Calculations with revPBE in SIESTA 5.4.2 have given us the maximum atomic spin moment and work function of 6 films that contain antimony, which are set out in the table below. The geometries entering these calculations come from an earlier relaxation with PBE.

```
crystal         crystal structure                     film  max. spin moment of an atom (μB)  work function (eV)
CrSb(11-20)             NiAs type                    8.0 Å                             3.732               4.351
Fe3Sb4As2(010)                  –  10 Å, As at the surface                             2.105               4.637
Fe3Sn2Sb4(010)                  –  10 Å, Sn at the surface                             2.218               3.836
Fe3Sb4P2(010)                   –   10 Å, P at the surface                             1.145               4.455
FeSb2(010)                      –  10 Å, Sb at the surface                             2.213               4.496
Mn2AlSb(001)                 P2_1                   14.8 Å                             3.673               3.817
```

There is a general tendency for the work function to be smaller where the maximum atomic spin moment is larger, even if not every crystal follows it. This tendency does not hold everywhere. CrSb(11-20) has a larger maximum atomic spin moment than Fe3Sn2Sb4(010) (3.732 μB against 2.218 μB), yet its work function of 4.351 eV is larger than the 3.836 eV of Fe3Sn2Sb4(010). Of all the entries, Fe3Sb4As2(010) shows the largest work function, namely 4.637 eV, and Mn2AlSb(001) the smallest, namely 3.817 eV.